Computed elastic constant C13, elastic constant C33 and volume per atom of selected crystals of space group I4/mmm

For 15 crystals of space group I4/mmm, elastic constant C13, elastic constant C33 and volume per atom were computed at the MACE-MPA-0+D3(BJ) level using MACE 0.3.16 and are summarized in the table.

<table>
<tr><th>crystal</th><th>C13 (GPa)</th><th>C33 (GPa)</th><th>volume per atom (Å³)</th></tr>
<tr><td>Ge</td><td>36</td><td>112</td><td>24.4</td></tr>
<tr><td>Li2PdH4</td><td>9</td><td>82</td><td>9.0</td></tr>
<tr><td>Li2NiH4</td><td>4</td><td>67</td><td>7.8</td></tr>
<tr><td>La2Hf3Ag2O10</td><td>77</td><td>150</td><td>14.3</td></tr>
<tr><td>InO</td><td>47</td><td>134</td><td>18.6</td></tr>
<tr><td>LiAuO</td><td>44</td><td>110</td><td>13.1</td></tr>
<tr><td>C</td><td>89</td><td>1167</td><td>5.9</td></tr>
<tr><td>Ba3Lu2O6</td><td>55</td><td>133</td><td>18.0</td></tr>
<tr><td>Li2MgTa2O7</td><td>70</td><td>124</td><td>11.8</td></tr>
<tr><td>Sr4Sb2O</td><td>23</td><td>84</td><td>29.8</td></tr>
<tr><td>AlO</td><td>54</td><td>179</td><td>12.3</td></tr>
<tr><td>Na4BrCl3</td><td>9</td><td>54</td><td>22.8</td></tr>
<tr><td>BaLi2Ta2O7</td><td>73</td><td>90</td><td>12.3</td></tr>
<tr><td>Cs2RbI3</td><td>2</td><td>26</td><td>53.3</td></tr>
<tr><td>Mg4ZnO5</td><td>101</td><td>282</td><td>9.5</td></tr>
</table>

The highest elastic constant C33 is found for C, the lowest elastic constant C33 for Cs2RbI3. A higher elastic constant C33 is mostly accompanied by a higher elastic constant C13. Compared with BaLi2Ta2O7, InO has a higher elastic constant C33 (134 GPa against 90 GPa), while its elastic constant C13 is lower (47 GPa against 73 GPa). Another exception concerns AlO and Li2MgTa2O7. Although AlO has the higher elastic constant C33 of the two (179 GPa against 124 GPa), the elastic constant C13 of AlO is lower (54 GPa against 70 GPa).